A look at transverse speed of sound and bulk modulus in crystals of two elements

Each of the 13 crystals of two elements in this table comes with its transverse speed of sound and bulk modulus, as calculated with revPBE in GPAW.

| crystal | transverse speed of sound (km/s) | bulk modulus (GPa) |
|---|---|---|
| AlSb (wurtzite) | 2.65 | 47.1 |
| MgTe (wurtzite) | 1.86 | 32.1 |
| PbSe (rock salt) | 1.83 | 43.2 |
| ScSb (rock salt) | 2.53 | 63.2 |
| GaAs (zinc blende) | 2.80 | 57.7 |
| ScBi (rock salt) | 1.97 | 55.7 |
| PbTe (rock salt) | 1.72 | 35.4 |
| MgO (wurtzite) | 4.20 | 107.9 |
| Si5Ge3 (P-43m) | 4.09 | 75.0 |
| PbS (rock salt) | 2.01 | 49.0 |
| SiGe7 (P-43m) | 3.04 | 56.9 |
| AlN (zinc blende) | 6.11 | 187.6 |
| TiCo (CsCl type) | 3.22 | 157.4 |

AlN has the highest transverse speed of sound in the table, at 6.11 km/s, and PbTe the lowest, at 1.72 km/s. A higher bulk modulus mostly comes with a higher transverse speed of sound. Not every crystal fits. ScSb has a bulk modulus of 63.2 GPa and SiGe7 one of 56.9 GPa, so the bulk modulus of ScSb is higher. Yet the transverse speed of sound of ScSb is lower: 2.53 km/s against 3.04 km/s. Down the group, the transverse speed of sound drops steadily: PbS 2.01 km/s, PbSe 1.83 km/s, PbTe 1.72 km/s.